Table of minimum optical phonon frequency and volume per atom for crystals that contain oxygen

For 17 crystals that contain oxygen, we calculated the minimum optical phonon frequency and volume per atom with LDA+U in the unnamed code, and the results are collected below. The mean atomic mass depends only on the formula, so it is not an outcome of the calculations.

```
crystal,min. optical phonon at Γ (cm⁻¹),mean atomic mass (u),volume per atom (Å³)
La2MgTiO6 (R-3),-53.5,45,11.7
TiSiO4 (Cmmm),159.8,23,8.9
SiGeO4 (Cmmm),180.8,27,8.4
La2MgHfO6 (R-3),-64.8,58,12.5
YAuO2 (P6_3/mmc),25.5,79,15.7
YAgO2 (P6_3/mmc),29.9,57,15.7
Ag2O (Pn-3m),40.2,77,16.6
ZrSiO4 (Cmmm),129.0,31,10.0
La2MgGeO6 (R-3),21.2,47,11.3
Cu2O (Pn-3m),46.6,48,12.5
Li2O (Pn-3m),-115.3,10,11.3
YCuO2 (P6_3/mmc),34.5,46,14.7
La2MgSiO6 (R-3),37.4,43,10.6
ZrGeO4 (P-4m2),-97.8,38,10.2
SnSiO4 (Cmmm),135.8,35,9.7
TiO2 (P4_2/mnm),134.8,27,10.2
ZnSnO3 (R32),109.1,46,11.1
```

Ag2O has the largest volume per atom in the table, at 16.6 Å³, while SiGeO4 has the smallest volume per atom, at 8.4 Å³. The mean atomic mass and the volume per atom go roughly together in this table, in that a higher mean atomic mass usually comes with a larger volume per atom.

This does not hold for SnSiO4 and Li2O. The mean atomic mass of SnSiO4 is higher (35 u against 10 u), but its volume per atom of 9.7 Å³ is smaller than the 11.3 Å³ of Li2O. The mean volume per atom is 15.4 Å³ for the 3 crystals that contain yttrium and 11.1 Å³ for all the others. Negative values in the phonon table stand for imaginary frequencies, which means the structure is not stable in this form.